This table collects the calculated work function and mean nearest-neighbour distance of 12 films with (111) faces that contain tin. GPAW serves for all calculations, which use PBE.

\begin{tabular}{lrrrr}
\hline
crystal & crystal structure & film & work function (eV) & mean nearest-neighbour distance (Å) \\
\hline
La2CeSn9(111) & – & 8 Å, La at the surface & 3.769 & 3.30 \\
PtSn2(111) & fluorite & 15.1 Å & 4.049 & 2.80 \\
CeSn3(111) & – & 8 Å, Ce at the surface & 3.865 & 3.28 \\
AgSn2(111) & fluorite & 3.9 Å & 4.184 & 2.90 \\
Mg4In2Sn3(111) & – & 12 Å, In at the surface & 3.981 & 2.97 \\
Sn3Cl(111) & – & 12 Å, H-capped, Cl at the surface & 6.181 & 2.61 \\
AuSnBi(111) & – & 8 Å, Sn at the surface & 4.011 & 3.03 \\
Sn3Br(111) & – & 12 Å, H-capped, Br at the surface & 5.775 & 2.69 \\
CeY2Sn9(111) & – & 8 Å, Y at the surface & 3.950 & 3.25 \\
Sn3F(111) & – & 12 Å, H-capped, F at the surface & 6.995 & 2.40 \\
Mg4Hg2Sn3(111) & – & 12 Å, Hg at the surface & 4.102 & 2.88 \\
Pd3Sn(111) & Cu3Au type & 4.7 Å & 4.853 & 2.80 \\
\hline
\end{tabular}

A larger mean nearest-neighbour distance mostly goes with a smaller work function in this set. Compared with PtSn2(111), AgSn2(111) has a larger mean nearest-neighbour distance (2.90 Å against 2.80 Å), yet a larger work function (4.184 eV against 4.049 eV), contrary to the trend. We split the table into the 3 crystals that contain cerium and the others. Their mean work function is 3.861 eV and 4.903 eV, respectively.